Calculations with AM05 in Quantum ESPRESSO 7.5 provided the minimum direct gap and volume per atom of 7 crystals of space group Pm-3m, which are summarized in the table below. Note on the table: the mean atomic mass follows from the formula and is not an output of the calculations.

```
crystal   mean atomic mass (u)  minimum direct gap (eV)  volume per atom (Å³)
Ca3SbAs                     63                     0.40                  32.1
Mg4TeSe3                    58                     1.27                  21.8
Ca4TeSe3                    66                     1.80                  27.0
Rb3TeF                      81                     2.14                  34.1
Cs3TeF                     109                     2.21                  39.9
Na3TeF                      43                     2.39                  21.0
K3TeF                       53                     2.46                  29.2
```

There is a general tendency for the mean atomic mass to be higher in crystals whose volume per atom is larger. Not every pair follows the rule. For Ca3SbAs the volume per atom is 32.1 Å³ and for Ca4TeSe3 it is 27.0 Å³, yet the mean atomic mass of Ca3SbAs (63 u) is lower than that of Ca4TeSe3 (66 u). The volume per atom ranges from 21.0 Å³ for Na3TeF to 39.9 Å³ for Cs3TeF.